The table below lists density of states near the Fermi level and longitudinal speed of sound for 17 crystals that contain ruthenium, all calculated with PBE in SIESTA.

| crystal | structure | DOS within 0.2 eV of the Fermi level (states/eV per atom) | longitudinal speed of sound (km/s) |
|---|---|---|---|
| BaRuO3 | cubic perovskite | 0.45 | 6.105 |
| PtRu3 | Cu3Au type | 1.06 | 6.214 |
| NbRu3 | Cu3Au type | 1.14 | 6.363 |
| Na4PtRuSb4 | C2/m | 0.42 | 2.942 |
| NbAlRu2 | Heusler | 0.07 | 6.559 |
| HfRu | CsCl type | 0.23 | 4.941 |
| CoRu2W | P4/mmm | 0.87 | 6.195 |
| Ru3Mo | Cu3Au type | 0.96 | 6.669 |
| AlRu2Mo | Heusler | 0.98 | 6.158 |
| NbAlCoRu | P4mm | 0.74 | 6.052 |
| TaRu3 | Cu3Au type | 1.15 | 5.839 |
| Ru3W | Cu3Au type | 0.92 | 6.205 |
| Al4RhRu3 | Im-3m | 0.71 | 6.597 |
| TiAlRu2 | Heusler | 0.91 | 6.457 |
| ZrRu | CsCl type | 0.32 | 5.761 |
| HgRu2Si | P4/mmm | 1.11 | 5.036 |
| TaCoRhRu | Pmmm | 0.97 | 5.777 |

Comparing density of states near the Fermi level with longitudinal speed of sound across the table, I don't see a clear pattern. The highest longitudinal speed of sound in the table belongs to Ru3Mo at 6.669 km/s, and the lowest to Na4PtRuSb4 at 2.942 km/s.